**Table of density and volume per atom, crystals that contain zirconium**

Below are density and volume per atom of 7 crystals that contain zirconium. The values come from PBEsol calculations run in VASP. The mean atomic mass column comes from the chemical formula, not from the calculations.

```
crystal      structure  density (g/cm³)  mean atomic mass (u)  volume per atom (Å³)
Sr4MgZr3O10      I-4m2            4.423                  44.9                  16.9
Zr5C2O3           R-3m            7.192                  52.8                  12.2
ZrHfSi3Ge           C2            7.230                  71.1                  16.3
KScZr2O6        P4/mmm            4.505                  36.2                  13.4
ZrTi2O6           C222            2.441                  31.4                  21.4
Zr2HfCN2          I4mm            9.276                  66.8                  12.0
BaZrNbPbO6        Pmmm            7.446                  62.5                  13.9
```

The largest volume per atom in the table belongs to ZrTi2O6 (21.4 Å³), the smallest to Zr2HfCN2 (12.0 Å³). Volume per atom and density tend to move in opposite directions: where volume per atom is larger, density is usually lower.

ZrHfSi3Ge and KScZr2O6 break the pattern. Volume per atom: 16.3 Å³ for ZrHfSi3Ge, 13.4 Å³ for KScZr2O6. Density: 7.230 g/cm³ for ZrHfSi3Ge, 4.505 g/cm³ for KScZr2O6, so the density of ZrHfSi3Ge is higher. ZrHfSi3Ge is denser than KScZr2O6 although it has the larger volume per atom. The reason is atomic mass: its atoms average 71.1 u, against 36.2 u for KScZr2O6. Density is mean atomic mass over volume per atom, so the heavier atoms decide it.